Using VASP 6.6.1, the formation energy, volume per atom and net spin moment per atom outside the frozen 4f shells were calculated at the PBE level for 9 crystals of three elements, and the values are summarised in the following table.

```json
[
  {"crystal": "Er2Fe17C2", "structure": "C2/m", "formation energy (eV/atom)": -0.071, "volume per atom (Å³)": 12.46, "net moment per atom, without frozen 4f (μB)": 1.7},
  {"crystal": "Er3Fe13C2", "structure": "P6/mmm", "formation energy (eV/atom)": -0.105, "volume per atom (Å³)": 13.02, "net moment per atom, without frozen 4f (μB)": 1.3},
  {"crystal": "NdIn6Co3", "structure": "Pmmn", "formation energy (eV/atom)": -0.136, "volume per atom (Å³)": 20.33, "net moment per atom, without frozen 4f (μB)": 0.2},
  {"crystal": "Tb2Mn3Ge5", "structure": "Ibam", "formation energy (eV/atom)": -0.430, "volume per atom (Å³)": 17.06, "net moment per atom, without frozen 4f (μB)": 0.1},
  {"crystal": "HoMn4As2", "structure": "P4_2/mnm", "formation energy (eV/atom)": -0.424, "volume per atom (Å³)": 14.74, "net moment per atom, without frozen 4f (μB)": 0.0},
  {"crystal": "HoCo2S4", "structure": "P4/nbm", "formation energy (eV/atom)": -1.093, "volume per atom (Å³)": 18.69, "net moment per atom, without frozen 4f (μB)": 0.0},
  {"crystal": "Er4In13Ni9", "structure": "P-6m2", "formation energy (eV/atom)": -0.244, "volume per atom (Å³)": 19.52, "net moment per atom, without frozen 4f (μB)": 0.0},
  {"crystal": "Pr2Ga12Ni", "structure": "P4/nbm", "formation energy (eV/atom)": -0.400, "volume per atom (Å³)": 19.24, "net moment per atom, without frozen 4f (μB)": 0.0},
  {"crystal": "Dy6Zn4Ni13", "structure": "Im-3m", "formation energy (eV/atom)": -0.464, "volume per atom (Å³)": 15.50, "net moment per atom, without frozen 4f (μB)": 0.0}
]
```

- Values of the formation energy range from -1.093 eV/atom for HoCo2S4 to -0.071 eV/atom for Er2Fe17C2.
- In general, the formation energy tends to be higher where the net spin moment per atom outside the frozen 4f shells is larger.
- The comparison of Tb2Mn3Ge5 with Er4In13Ni9 runs counter to this trend. Although Tb2Mn3Ge5 has the larger net spin moment per atom outside the frozen 4f shells of the two (0.1 μB against 0.0 μB), its formation energy is lower (-0.430 eV/atom against -0.244 eV/atom).
- Separating the table into the 3 crystals that contain erbium and the others gives mean formation energies of -0.140 eV/atom and -0.491 eV/atom respectively.